We calculate the volume per atom and density of 11 crystals that contain tellurium with revPBE+D3, running SIESTA, and collect the results in this table. The mean atomic mass does not come from the calculations. It follows directly from the formula.

| crystal | volume per atom (Å³) | mean atomic mass (u) | density (g/cm³) |
|---|---|---|---|
| InTe (P-6m2) | 36.44 | 121.21 | 5.5 |
| HgCdTe2 (R3m) | 35.54 | 142.05 | 6.6 |
| HgTe (wurtzite) | 35.16 | 164.09 | 7.8 |
| BiSb3Te6 (R3m) | 33.59 | 133.99 | 6.6 |
| Sb2Te3 (R-3m) | 33.27 | 125.26 | 6.3 |
| MgHg2Te2Se (P3m1) | 32.31 | 126.61 | 6.5 |
| Cd3HgTe3S (Imm2) | 31.84 | 119.08 | 6.2 |
| Cd3HgTe3S (Ima2) | 31.79 | 119.08 | 6.2 |
| ZnBe2CdTe3Se (Cm) | 24.76 | 82.20 | 5.5 |
| ZnBe2CdTe2Se2 (Cm) | 23.43 | 76.12 | 5.4 |
| ZnBe2CdTeSe3 (Cm) | 22.14 | 70.04 | 5.3 |

The volume per atom ranges from 22.14 Å³ for ZnBe2CdTeSe3 to 36.44 Å³ for InTe. Crystals with a higher mean atomic mass mostly have a larger volume per atom as well. BiSb3Te6 and InTe run against this tendency: BiSb3Te6 has the higher mean atomic mass (133.99 u against 121.21 u), yet its volume per atom is smaller (33.59 Å³ against 36.44 Å³). For the 3 crystals that contain beryllium, the volume per atom averages 23.44 Å³, compared with 33.74 Å³ for the rest.